The table below collects the mean nearest-neighbour distance, surface energy and electron affinity for 9 films with (001) faces, computed with PBEsol in Quantum ESPRESSO 7.5.

```
crystal         crystal structure    film  mean nearest-neighbour distance (Å)  surface energy (J/m²)  electron affinity (eV)
CrO2(001)                P4_2/mnm   5.8 Å                                 1.75                    1.4                    5.60
AlGaInN3(001)                P2_1   4.9 Å                                 1.87                    2.1                    4.58
SrWO4(001)                 I4_1/a   8.9 Å                                 1.91                    0.5                    2.91
BaLa2HfO6(001)             P2_1/c  17.4 Å                                 2.18                    1.0                    1.13
KF(001)                 rock salt   5.3 Å                                 2.59                    0.2                    0.83
CaCl2(001)                   Pnnm   8.2 Å                                 2.61                    0.4                    1.96
NaCl(001)               rock salt   8.4 Å                                 2.78                    0.2                    1.68
SnTe(001)               rock salt   9.4 Å                                 3.04                    0.3                    3.92
CsCl(001)               rock salt   6.9 Å                                 3.36                    0.1                    1.06
```

Nothing in the table has an electron affinity above that of CrO2(001), 5.60 eV, or below that of KF(001), 0.83 eV. On the whole, surface energy and electron affinity go up together, in the sense that crystals whose surface energy is higher mostly have a larger electron affinity. Not every pair fits. With 1.0 J/m², BaLa2HfO6(001) has a higher surface energy than SnTe(001) (0.3 J/m²), and still its electron affinity of 1.13 eV is smaller than that of SnTe(001), 3.92 eV. Split the table into the 3 crystals that contain chlorine and the others, and the mean electron affinity is 1.57 eV for the first group and 3.16 eV for the second.